Densities of states near the Fermi level computed for crystals of space group Pm

I calculated the densities of states near the Fermi level of 12 crystals of space group Pm with LAK, using VASP, and the values are collected in the table below. The atomic positions and cells were taken from a prior PBEsol relaxation. The mean atomic mass is not something I calculated. It follows directly from the formula.

```
crystal        DOS within 0.2 eV of the Fermi level (states/eV per atom)  mean atomic mass (u)
Pd4Si3Ge                                                           0.221                    73
Co2Ni2Si3Ge                                                        0.308                    49
LiAg5Pb2                                                           0.255                   120
Pt4Si3Ge                                                           0.212                   117
Co2Ir2Si3Ge                                                        0.174                    82
NbV2CN2                                                            0.212                    39
Pd2Ru2Si3Ge                                                        0.238                    71
HfTa3Si4                                                           0.422                   104
Ni2Pt2Si3Ge                                                        0.260                    83
CoNiPd2Si2Ge2                                                      0.260                    66
NiPt2IrSi4                                                         0.228                    94
Ni4Si3Ge                                                           0.240                    49
```

The spread in density of states near the Fermi level is set by HfTa3Si4, at 0.422 states/eV per atom, and Co2Ir2Si3Ge, at 0.174 states/eV per atom. I can't find any clear relation between density of states near the Fermi level and mean atomic mass in this table. For the series Ni4Si3Ge 0.240 states/eV per atom, Pd4Si3Ge 0.221 states/eV per atom, Pt4Si3Ge 0.212 states/eV per atom, the density of states near the Fermi level decreases at each step down the group. LiAg5Pb2 and Ni2Pt2Si3Ge have nearly the same density of states near the Fermi level (0.255 states/eV per atom and 0.260 states/eV per atom), but their mean atomic masses differ clearly: 120 u and 83 u.